**Crystals of space group R3m that contain oxygen and their computed elastic constant C12, elastic constant C44 and refractive index**

Here is what I got for 10 crystals of space group R3m that contain oxygen. The table lists their elastic constant C12, elastic constant C44 and refractive index, all calculated with PBEsol in VASP 6.6.1.

```
crystal	C12 (GPa)	C44 (GPa)	long-wavelength refractive index
AlGaO3	207.3	114	1.953
KClO3	13.0	13	1.575
HfGeO3	142.3	45	2.220
BaSrTi2O6	92.7	57	2.476
K2IBrO6	15.6	16	1.868
CsNO3	12.8	5	1.502
K2BrClO6	13.4	13	1.632
HfSnO3	125.0	52	2.418
ScInO3	177.8	57	2.169
VGa3O7	97.6	57	2.045
```

I see a tendency for a higher refractive index to come with a higher elastic constant C44, with a few entries that don't follow it. I'd point to HfSnO3 and AlGaO3 as one exception. The refractive index is 2.418 for HfSnO3 and 1.953 for AlGaO3, while the elastic constant C44 is 52 GPa for HfSnO3 and 114 GPa for AlGaO3, so the elastic constant C44 of HfSnO3 is lower despite its higher refractive index.